Calculated static permittivity and transverse speed of sound for crystals that contain chlorine

Listed here are 15 crystals that contain chlorine with their static permittivity and transverse speed of sound, as calculated with PBEsol in VASP.

```
crystal         structure  static relative permittivity  transverse speed of sound (km/s)
CsCl          zinc blende                          3.65                               0.6
Cs2GeCl6            Fm-3m                          5.79                               1.3
AuCl             I4_1/amd                          6.02                               0.6
Cs2SnBr2Cl4        I4/mmm                          6.44                               1.3
Ca2BrCl3               Pm                          7.33                               2.1
SrCl2                Pnnm                          7.37                               1.6
Rb2SnCl6            Fm-3m                          7.65                               1.5
Rb2TiCl6            Fm-3m                          7.96                               1.6
Rb4HCl3            P4/mmm                          9.12                               1.7
Ba2BrClF2          P2_1/m                          9.17                               2.0
CaCl2            fluorite                          9.78                               2.4
CsRbLiInCl6         F-43m                         12.77                               1.9
SnPbSb2Cl2O4         Amm2                         31.65                               2.0
PbClF              P4/nmm                         37.07                               1.7
SnSbClO2             Cmcm                         44.43                               2.2
```

I compared the 4 crystals that contain caesium with the remainder. Their mean transverse speed of sound is 1.3 km/s, that of the others 1.8 km/s. On the whole, the static permittivity is higher where the transverse speed of sound is higher. Compare Ca2BrCl3 and PbClF. Although the transverse speed of sound of Ca2BrCl3 (2.1 km/s) is higher than that of PbClF (1.7 km/s), the static permittivity of Ca2BrCl3 (7.33) is lower than that of PbClF (37.07).